Crystals of space group C2/m: bulk modulus, Debye temperature and formation energy

For 16 crystals of space group C2/m, the table gives bulk modulus, Debye temperature and formation energy as calculated with MACE-MPA-0 in MACE 0.3.16. The mean atomic mass needs no calculation of the crystal, since the formula fixes it.

| crystal | bulk modulus (GPa) | mean atomic mass (u) | elastic Debye temperature (K) | formation energy (eV/atom) |
|---|---|---|---|---|
| CaHfRu4Ge4 | 123 | 91.3 | 273.76 | -0.427 |
| Ge5Se3S2 | 64 | 66.4 | 300.11 | -0.206 |
| Mg4Ni3 | 68 | 39.0 | 327.49 | -0.058 |
| FePd3 | 164 | 93.8 | 327.91 | -0.068 |
| Fe2Ni3Pt3 | 207 | 109.1 | 329.63 | -0.098 |
| Ni2Cu3 | 152 | 61.6 | 389.06 | 0.014 |
| Ta3Nb4P7 | 177 | 80.8 | 393.93 | -0.642 |
| TaMo7 | 311 | 106.6 | 420.39 | -0.060 |
| Hf4VCr2N7 | 221 | 69.1 | 459.57 | -1.306 |
| ZrHf3N4 | 271 | 85.3 | 479.19 | -1.806 |
| Ta6C5 | 300 | 104.2 | 499.32 | -0.680 |
| ScAlCu2O4 | 149 | 32.9 | 523.07 | -2.305 |
| Sc4GeO8 | 116 | 29.3 | 527.46 | -3.172 |
| Y2Si2O7 | 133 | 31.5 | 539.40 | -3.395 |
| NbAlO4 | 162 | 30.6 | 600.05 | -2.950 |
| HfSi2Ge4SnO16 | 215 | 37.5 | 691.83 | -2.205 |

On the whole, the crystals with a higher Debye temperature are those with a lower formation energy, with some exceptions. Against the trend, the formation energy of Ni2Cu3 (0.014 eV/atom) is higher than that of CaHfRu4Ge4 (-0.427 eV/atom), even though the Debye temperature of Ni2Cu3 is higher, 389.06 K against 273.76 K.

The same kind of exception occurs for TaMo7 against Ge5Se3S2. With 420.39 K, TaMo7 has the higher Debye temperature of the two (300.11 K for Ge5Se3S2), while its formation energy of -0.060 eV/atom is higher than the -0.206 eV/atom of Ge5Se3S2. A mean Debye temperature of 576.36 K belongs to the 5 crystals that contain oxygen. For the remaining crystals it is 381.85 K. Of the crystals in the table, HfSi2Ge4SnO16 has the highest Debye temperature, 691.83 K, and CaHfRu4Ge4 the lowest Debye temperature, 273.76 K.